**Results for films with (110) faces: work function and maximum atomic spin moment**

Using VASP and PBE, we obtained the work function and maximum atomic spin moment of 7 films with (110) faces, listed in the table that follows. All structures were taken from an earlier relaxation with PBEsol.

```
crystal         crystal structure                     film  work function (eV)  max. spin moment of an atom (μB)
MnRh(110)               CsCl type                   12.7 Å                 4.4                             3.763
FeRh(110)               CsCl type                   12.6 Å                 4.8                             3.194
FeCo(110)               CsCl type                    4.0 Å                 4.8                             2.785
Fe2RuPb(110)              Heusler                    4.3 Å                 4.2                             2.650
Fe3Si(110)                  Fm-3m                    7.9 Å                 4.8                             2.596
Ti5Al3Rh2(110)                  –  10 Å, Rh at the surface                 3.9                             0.850
Ti3SeO5(110)                    –  10 Å, Se at the surface                 5.5                             0.343
```

MnRh(110) has the largest maximum atomic spin moment in the table, at 3.763 μB, and Ti3SeO5(110) has the smallest maximum atomic spin moment, at 0.343 μB. The work function and the maximum atomic spin moment vary largely independently of each other across the table. Splitting the table, we find a mean maximum atomic spin moment of 2.806 μB for the 4 crystals that contain iron and of 1.652 μB for all others.